## A table of distance to the site's neighbours, change in volume per atom and substitution energy for indium-doped crystals

The table below collects the distance to the site's neighbours, change in volume per atom and substitution energy for 11 indium-doped crystals, computed with r2SCAN in the unnamed code.

| crystal | crystal structure | defect | mean distance to neighbours (Å) | change in volume (%) | substitution energy (eV) |
|---|---|---|---|---|---|
| SiGeSn2 | P3m1 | In-doped, cell of 32 atoms | 2.61 | -0.3 | 0.0 |
| NaAg2 | P6/mmm | In-doped, cell of 27 atoms | 3.06 | 1.1 | -0.4 |
| ScZnAlO4 | R3m | In-doped, −3% biaxial strain in the (0001) plane, cell of 28 atoms | 2.11 | 2.4 | 2.3 |
| Si3GeSn2N8 | Pm | In-doped, cell of 28 atoms | 2.05 | 0.2 | 1.6 |
| Si2Ge | Cm | In-doped, cell of 24 atoms | 2.55 | 2.5 | 1.1 |
| VAl3 | I4/mmm | In-doped, cell of 36 atoms | 2.80 | 1.4 | 1.2 |
| AlCo | CsCl type | In-doped, cell of 32 atoms | 2.52 | 2.1 | 2.3 |
| TaGe2 | P6_222 | In-doped, cell of 27 atoms | 2.85 | 1.5 | 0.7 |
| HfSiN2O | P2_1 | In-doped, cell of 30 atoms | 2.09 | 4.2 | 5.8 |
| Y2Si2O7 | C2/m | In-doped, cell of 44 atoms | 2.19 | -1.1 | 5.6 |
| Sc4Ge3 | I-43d | In-doped, cell of 28 atoms | 2.96 | 1.6 | 1.6 |

Most of the time, the crystal with the larger distance to the site's neighbours is the one with the lower substitution energy. Take In-doped Y2Si2O7 and In-doped Si3GeSn2N8, though. The distance to the site's neighbours of In-doped Y2Si2O7 is larger, 2.19 Å to 2.05 Å, but its substitution energy, at 5.6 eV, is higher than the 1.6 eV of In-doped Si3GeSn2N8. Next, In-doped Sc4Ge3 and In-doped SiGeSn2 give us one more exception. Even though In-doped Sc4Ge3 has the larger distance to the site's neighbours (2.96 Å, compared with 2.61 Å for In-doped SiGeSn2), the substitution energy of In-doped Sc4Ge3 is higher, at 1.6 eV against 0.0 eV. Now In-doped Si3GeSn2N8 and In-doped HfSiN2O are almost equal in distance to the site's neighbours, 2.05 Å and 2.09 Å, yet their substitution energy differs clearly, 1.6 eV against 5.8 eV.

We take neutral defects, and the energies refer to atoms exchanged with the pure elements.